Calculated values of the density and volume per atom follow for 9 crystals of space group Fmm2. The method is PBE, and the program is GPAW 26.7.0. The mean atomic mass is not a calculated result. It follows from the formula.

```
crystal      density (g/cm³)  mean atomic mass (u)  volume per atom (Å³)
Al3InCu2                 5.5                    54                 16.30
WSiGe                   10.8                    95                 14.56
TaMo3As4                 9.6                    96                 16.69
W3SiGe5                 11.5                   105                 15.13
Cs2Au2I5Br               5.2                   137                 43.69
Cs2Ag2IBr5               4.6                   101                 36.76
Fe2NiPdB2                8.4                    50                  9.86
Si2Ge3Sn2C               5.0                    65                 21.82
Zn2Cd2TeSe3              5.4                    90                 27.84
```

The density tends to fall as the volume per atom rises. Compare W3SiGe5 with Fe2NiPdB2: the volume per atom is 15.13 Å³ and 9.86 Å³, so W3SiGe5 has the larger volume per atom. The density of W3SiGe5 (11.5 g/cm³) is nevertheless higher than that of Fe2NiPdB2 (8.4 g/cm³). Density equals mean atomic mass over volume per atom. For W3SiGe5 the volume per atom is larger than for Fe2NiPdB2, but the mean atomic mass is also larger, 105 u against 50 u, and by a greater factor. Hence W3SiGe5 is the denser crystal. It should be kept in mind that these calculations do not decide whether all of the crystals can be made, and that some exist only on paper.